Calculated electron affinity and band gap for films that contain phosphorus

The table lists electron affinity and band gap for 19 films that contain phosphorus. We compute every value with PBEsol, running GPAW. We take the crystal structures as relaxed beforehand with PBE, and compute everything here on top of them.

```
crystal          crystal structure                     film  electron affinity (eV)  band gap (eV)
Al2GaInP4(010)                  Cm                    6.0 Å                     4.9            0.5
RuP4(001)                      P-1                   11.7 Å                     4.8            0.2
Ga2SbAsP2(100)                Imm2                    5.9 Å                     4.7            0.3
B2PN(11-20)                    R3m                    8.7 Å                     4.7            0.2
SrZnCdP2(0001)                   –  15 Å, Zn at the surface                     4.6            0.4
Al6Sb2AsP3(100)                 C2                   18.4 Å                     4.5            0.7
BP(11-20)                 wurtzite                   14.4 Å                     4.5            0.7
Ga3Sb2P(010)                  Imm2                   12.7 Å                     4.3            0.2
Al2GaAsP2(010)                Imm2                   11.8 Å                     4.3            1.0
Ga6AsP5(100)                    C2                   17.6 Å                     4.3            1.0
AlGaInP3(010)                 Imm2                    8.0 Å                     4.2            1.2
Ga5SbP4(100)                  Imm2                    8.0 Å                     4.1            1.1
In2SbP(11-20)                  R3m                    8.9 Å                     4.1            0.8
InP(10-10)                wurtzite                    7.3 Å                     4.0            1.2
GaP(11-20)                       –    8 Å, P at the surface                     3.9            1.7
GaInP2(11-20)                 P3m1                    4.0 Å                     3.8            1.9
Ga2SbP(100)                 Pmn2_1                    4.1 Å                     3.8            1.6
AlGaPN(11-20)                  R3m                    3.5 Å                     3.5            2.4
SrCdPbP2(0001)                   –  15 Å, Pb at the surface                     3.2            0.3
```

The electron affinity runs from 3.2 eV for SrCdPbP2(0001) up to 4.9 eV for Al2GaInP4(010). If we compare any two crystals, the one with the larger band gap most often has the smaller electron affinity. Not every pair follows it. AlGaInP3(010) has a band gap of 1.2 eV and SrCdPbP2(0001) one of 0.3 eV, but the electron affinity of AlGaInP3(010) is 4.2 eV, which is larger than the 3.2 eV of SrCdPbP2(0001).